**Calculated Debye temperature, lattice parameter a and elastic constant C11 of crystals of space group P3m1 that contain sulfur**

Calculations with SevenNet 0.13.0 at the SevenNet-l3i5 level yielded the Debye temperature, lattice parameter a and elastic constant C11 reported below for 10 crystals of space group P3m1 that contain sulfur.

<table>
<tr><th>crystal</th><th>elastic Debye temperature (K)</th><th>a (Å)</th><th>C11 (GPa)</th></tr>
<tr><td>ZnCuS2</td><td>268.0</td><td>3.74</td><td>102</td></tr>
<tr><td>MgZnCd2S4</td><td>250.4</td><td>4.07</td><td>79</td></tr>
<tr><td>MgHg2SeS2</td><td>178.1</td><td>4.24</td><td>70</td></tr>
<tr><td>Cd2Hg2SeS3</td><td>171.5</td><td>4.27</td><td>70</td></tr>
<tr><td>Zn3CdSe2S2</td><td>241.4</td><td>4.02</td><td>83</td></tr>
<tr><td>Zn2CdHgS4</td><td>224.8</td><td>4.02</td><td>81</td></tr>
<tr><td>Zn5Cd3S8</td><td>261.7</td><td>3.97</td><td>89</td></tr>
<tr><td>Pb3TeSeS</td><td>176.6</td><td>4.42</td><td>70</td></tr>
<tr><td>Mg6TeS5</td><td>313.9</td><td>4.12</td><td>77</td></tr>
<tr><td>Cd4TeSeS2</td><td>176.6</td><td>4.36</td><td>63</td></tr>
</table>

The Debye temperature is highest for Mg6TeS5 (313.9 K) and lowest for Cd2Hg2SeS3 (171.5 K). The Debye temperature tends to decrease as the lattice parameter a increases, so that crystals whose lattice parameter a is larger mostly show a lower Debye temperature. For Mg6TeS5 and Zn3CdSe2S2 the tendency does not hold. With 4.12 Å, the lattice parameter a of Mg6TeS5 is larger than the 4.02 Å of Zn3CdSe2S2, yet its Debye temperature, 313.9 K, is higher than 241.4 K. A mean Debye temperature of 188.8 K is found for the 5 crystals that contain selenium, against 263.8 K for the remaining crystals.